**The band gap and elastic constant C33 of crystals that contain carbon as calculated**

The table below lists 6 crystals that contain carbon together with their band gap and elastic constant C33, all of which were calculated with PBE in VASP.

| crystal | structure | band gap (eV) | C33 (GPa) |
|---|---|---|---|
| TiSi4C5 | I-4m2 | 1.0 | 345.7 |
| Hf2Si3C5 | R3m | 0.8 | 357.2 |
| MoSiC2 | P6_3mc | 0.0 | 425.4 |
| MoSi3C4 | P3m1 | 0.0 | 495.2 |
| SiC | P-6m2 | 0.6 | 516.5 |
| TaNbCN | P3m1 | 0.0 | 617.0 |

On the whole, the elastic constant C33 and the band gap move in opposite directions: where the elastic constant C33 is higher, the band gap is mostly smaller, with some exceptions. SiC and MoSiC2 run against this tendency. SiC has the higher elastic constant C33 (516.5 GPa against 425.4 GPa), while its band gap of 0.6 eV is larger than the 0.0 eV of MoSiC2.